The table lists distance to the site's neighbours and maximum gap near the Fermi level for 6 point defects in crystals that contain aluminium. All values were calculated with MS2 in GPAW.

| crystal | crystal structure | defect | mean distance to neighbours (Å) | max. gap near the Fermi level (eV) |
|---|---|---|---|---|
| AlN | wurtzite | 25% Zn | 1.984 | 3.051 |
| GaAlN2 | P-4m2 | 25% O | 1.949 | 1.571 |
| Al3Ga3InP7 | Cm | 16.7% Ge | 2.382 | 1.513 |
| Al2GaN3 | P3m1 | As-doped, cell of 24 atoms | 2.234 | 0.844 |
| Al2Ru | Fddd | 25% Si | 2.631 | 0.509 |
| Al3GaP2N2 | Pm | Sb-doped, cell of 32 atoms | 2.522 | 0.495 |

Crystals with a larger distance to the site's neighbours mostly have a smaller maximum gap near the Fermi level. Compare AlN with 25% Zn with GaAlN2 with 25% O. AlN with 25% Zn has the larger distance to the site's neighbours, 1.984 Å against 1.949 Å, and still its maximum gap near the Fermi level of 3.051 eV is larger than the 1.571 eV of GaAlN2 with 25% O.